## Calculated Fermi velocity and density of states near the Fermi level of crystals of two elements

For 7 crystals of two elements we have calculated the Fermi velocity and density of states near the Fermi level with MS2, using GPAW 26.7.0, and the results are collected in the following table. Before these calculations were made, the structures were relaxed with PBE, a different method. Unlike the other columns, the mean atomic mass is not calculated but follows from the formula alone.

\begin{tabular}{lrrrr}
\hline
crystal & structure & mean atomic mass (u) & mean Fermi velocity (×10⁵ m/s) & DOS within 0.2 eV of the Fermi level (states/eV per atom) \\
\hline
NaAg & Fd-3m & 65 & 9.2 & 0.30 \\
Al2Ga & Immm & 41 & 13.7 & 0.39 \\
WN & WC type & 99 & 7.0 & 0.52 \\
PtW3 & Cu3Au type & 187 & 6.1 & 0.75 \\
NiW3 & Cu3Au type & 153 & 5.2 & 0.80 \\
CoMo2 & fluorite & 84 & 4.4 & 0.95 \\
CuRu & P4/mmm & 82 & 3.8 & 1.29 \\
\hline
\end{tabular}

As a broad tendency, the crystals with the higher Fermi velocity are those with the lower density of states near the Fermi level, but the tendency admits exceptions. Exceptions exist, and Al2Ga and NaAg provide one. Although Al2Ga has the higher Fermi velocity of the two, 13.7 ×10⁵ m/s against 9.2 ×10⁵ m/s, its density of states near the Fermi level of 0.39 states/eV per atom is higher than that of NaAg, 0.30 states/eV per atom.